Computed minimum optical phonon frequency, volume per atom, formation energy and band gap for a set of crystals that contain beryllium

In what follows, 9 crystals that contain beryllium are compared by their minimum optical phonon frequency, volume per atom, formation energy and band gap, all calculated with PBEsol in VASP 6.6.1.

<table>
<tr><th>crystal</th><th>structure</th><th>min. optical phonon at Γ (cm⁻¹)</th><th>volume per atom (Å³)</th><th>formation energy (eV/atom)</th><th>band gap (eV)</th></tr>
<tr><td>BeCd3Se2S2</td><td>Cmm2</td><td>47.91</td><td>23.240</td><td>-0.6331</td><td>1.3</td></tr>
<tr><td>CaBeSeS</td><td>P3m1</td><td>52.15</td><td>22.536</td><td>-1.0506</td><td>1.6</td></tr>
<tr><td>Zn3Be2Se2S3</td><td>R3m</td><td>47.95</td><td>18.380</td><td>-0.7812</td><td>2.0</td></tr>
<tr><td>Be3CdSeS3</td><td>R3m</td><td>45.80</td><td>17.127</td><td>-0.7901</td><td>0.7</td></tr>
<tr><td>HfBe2</td><td>P6/mmm</td><td>369.61</td><td>12.837</td><td>-0.1636</td><td>0.0</td></tr>
<tr><td>BeAl2SiN4</td><td>I-42m</td><td>368.02</td><td>9.434</td><td>-1.3994</td><td>3.3</td></tr>
<tr><td>CrBe2Co</td><td>Heusler</td><td>231.59</td><td>9.261</td><td>-0.0524</td><td>0.0</td></tr>
<tr><td>Be2B</td><td>antifluorite</td><td>498.49</td><td>7.885</td><td>0.0501</td><td>0.0</td></tr>
<tr><td>BeO</td><td>wurtzite</td><td>323.70</td><td>6.889</td><td>-2.8456</td><td>7.5</td></tr>
</table>

Crystals with a higher formation energy mostly have a smaller band gap. For BeCd3Se2S2, the formation energy of -0.6331 eV/atom exceeds the -0.7901 eV/atom of Be3CdSeS3, yet its band gap is larger, 1.3 eV against 0.7 eV, contrary to the trend. Of the crystals listed, Be2B has the highest formation energy, 0.0501 eV/atom, and BeO the lowest, -2.8456 eV/atom. Calculations with PBEsol usually give band gaps smaller than those measured. As with any calculations of this type, they do not establish that all of these crystals can be made, and some exist only on paper.